# Crystals that contain cadmium: calculated mean nearest-neighbour distance and formation energy

Listed here are 14 crystals that contain cadmium together with their mean nearest-neighbour distance and formation energy, as calculated in the unnamed code at the PBEsol level.

| crystal | mean nearest-neighbour distance (Å) | formation energy (eV/atom) |
|---|---|---|
| CdSiO3 (R-3) | 1.8684 | −2.090 |
| AlCd2AgO4 (I-42m) | 1.9484 | −1.432 |
| Ta2ZnCdO7 (Imma) | 2.0181 | −2.243 |
| SrCdSnH2 (P3m1) | 2.0409 | −0.342 |
| Sr2CdWO6 (Imm2) | 2.0727 | −2.386 |
| HfCdO3 (R-3) | 2.0769 | −2.530 |
| MgCd2SnO4 (P3m1) | 2.1228 | −1.340 |
| Hf3CdN4 (Pm-3m) | 2.2744 | −1.292 |
| Cd3Cl4F2 (I4/mmm) | 2.3300 | −1.345 |
| ZnCd3HgSe5 (Cc) | 2.5385 | −0.510 |
| CdAg2SnTe3S (Cm) | 2.5873 | −0.191 |
| Mg2Cd3Te5 (R3m) | 2.7985 | −0.559 |
| CdHg3Te4 (P-4m2) | 2.8163 | −0.200 |
| SrCd4 (I4/mmm) | 2.9480 | −0.243 |

SrCd4 has the largest mean nearest-neighbour distance in the table, at 2.9480 Å, while CdSiO3 has the smallest, at 1.8684 Å. The mean nearest-neighbour distance and the formation energy tend to go up and down together across the table.

The tendency does not hold for SrCdSnH2 and Cd3Cl4F2. Although SrCdSnH2 has a higher formation energy (−0.342 eV/atom, against −1.345 eV/atom for Cd3Cl4F2), its mean nearest-neighbour distance of 2.0409 Å is smaller than the 2.3300 Å of Cd3Cl4F2. Likewise, AlCd2AgO4 has a higher formation energy than HfCdO3 (−1.432 eV/atom and −2.530 eV/atom respectively), although its mean nearest-neighbour distance, 1.9484 Å, is smaller than the 2.0769 Å found for HfCdO3.